Computed minimum direct gap and ionisation energy for films that contain cadmium

We calculate the minimum direct gap and ionisation energy of 11 films that contain cadmium with PBE, using PySCF, and collect the values in the table below. A relaxation with PBEsol precedes these calculations and supplies the crystal structures.

| crystal | crystal structure | film | minimum direct gap (eV) | ionisation energy (eV) |
|---|---|---|---|---|
| CdHg2Te2S(010) | – | 14 Å, S at the surface | 0.282 | 5.178 |
| CdHg2Te2Se(010) | – | 14 Å, Se at the surface | 0.533 | 5.122 |
| Ba2CdAs2(100) | Cmc2_1 | 6.8 Å | 0.761 | 3.362 |
| CdHg2Te3(010) | – | 14 Å, Te at the surface | 0.813 | 4.981 |
| Cd3Te2Se(10-10) | – | 12 Å, Se at the surface | 1.287 | 5.450 |
| CdTe(110) | zinc blende | 9.3 Å | 1.563 | 5.230 |
| CdSe(110) | zinc blende | 6.4 Å | 1.616 | 5.537 |
| CdHgS2(11-20) | R3m | 4.1 Å | 1.691 | 5.740 |
| ZnCdHgSe3(11-20) | P3m1 | 4.2 Å | 1.807 | 5.665 |
| Cd2SeS(11-20) | – | 8 Å, Se at the surface | 1.940 | 5.879 |
| Cd2PCl(11-20) | P3m1 | 4.3 Å | 2.444 | 5.690 |

CdHg2Te2S(010) marks the lower end of the minimum direct gap values with 0.282 eV, and Cd2PCl(11-20) the upper end with 2.444 eV. Crystals with a larger minimum direct gap mostly have a higher ionisation energy as well. Counter to this tendency, the ionisation energy of Ba2CdAs2(100) (3.362 eV) is lower than that of CdHg2Te2S(010) (5.178 eV), even though the minimum direct gap of Ba2CdAs2(100) is larger (0.761 eV vs 0.282 eV). For the 5 crystals that contain tellurium, the mean minimum direct gap comes to 0.896 eV. The remaining crystals average 1.710 eV.